For 13 crystals that contain tungsten, the table lists densities of states near the Fermi level. These are calculated values, obtained with RPBE in SIESTA. The crystal structures themselves come from an earlier relaxation with PBEsol. The mean atomic masses come straight from the chemical formulae rather than from the calculations.

| crystal | DOS within 0.2 eV of the Fermi level (states/eV per atom) | mean atomic mass (u) |
|---|---|---|
| WSnO4 (Cmmm) | 0.42 | 61.1 |
| Ba2CuWO6 (I4/mmm) | 0.26 | 61.8 |
| WMoSi4 (C2/m) | 0.08 | 65.4 |
| W2MoSi6 (C2/m) | 0.08 | 70.2 |
| WC (WC type) | 0.14 | 97.9 |
| WN (wurtzite) | 0.67 | 98.9 |
| WGe2 (I4/mmm) | 0.26 | 109.7 |
| TaWAs4 (Cmmm) | 0.46 | 110.7 |
| Ti2W5 (Fmmm) | 0.83 | 145.0 |
| W3Mo2 (Fmmm) | 0.49 | 148.7 |
| PtIrWMo (Pmm2) | 0.51 | 166.8 |
| TaW (CsCl type) | 0.70 | 182.4 |
| Ta2W3 (Fmmm) | 0.57 | 182.7 |

In most cases a higher mean atomic mass goes with a higher density of states near the Fermi level, although there are exceptions. W2MoSi6 has a higher mean atomic mass than WSnO4 (70.2 u against 61.1 u), but its density of states near the Fermi level, 0.08 states/eV per atom, is lower than that of WSnO4, 0.42 states/eV per atom. The same happens with W3Mo2 and WN. W3Mo2 has the higher mean atomic mass, at 148.7 u compared with 98.9 u, and yet its density of states near the Fermi level is lower, at 0.49 states/eV per atom compared with 0.67 states/eV per atom for WN. With a mean atomic mass of 97.9 u, WC is very close to WN at 98.9 u. Their density of states near the Fermi level is another matter, at 0.14 states/eV per atom and 0.67 states/eV per atom respectively.